# Table of band gaps, crystals of space group R3m

The table lists the band gaps of 12 crystals of space group R3m, calculated with GLLB-SC in GPAW. All structures had been relaxed with r2SCAN prior to the calculations. The column of mean atomic mass comes from the chemical formula alone.

| crystal | mean atomic mass (u) | band gap (eV) |
|---|---|---|
| GaBAs2 | 57.6 | 0.6 |
| Zn4CdTe4Se | 96.3 | 0.9 |
| ZnHgSeS | 94.3 | 0.9 |
| ZnCdTe2 | 108.2 | 1.3 |
| MgHgTeSe | 107.9 | 1.0 |
| AlInP2 | 50.9 | 2.4 |
| ZnCdSeS | 72.2 | 2.2 |
| RbIO3 | 52.1 | 4.5 |
| RbClO3 | 33.8 | 8.0 |
| Cs2SnI3Br3 | 111.7 | 1.6 |
| CdPbTeS | 119.8 | 0.7 |
| RbBrO3 | 42.7 | 6.1 |

- Where the band gap is larger, the mean atomic mass is usually lower.
- One case against the trend: for Cs2SnI3Br3 the band gap is 1.6 eV and the mean atomic mass is 111.7 u, for GaBAs2 the band gap is 0.6 eV and the mean atomic mass is 57.6 u. The larger band gap here comes with the higher mean atomic mass.
- The 3 crystals that contain rubidium have a mean band gap of 6.2 eV, the others one of 1.3 eV.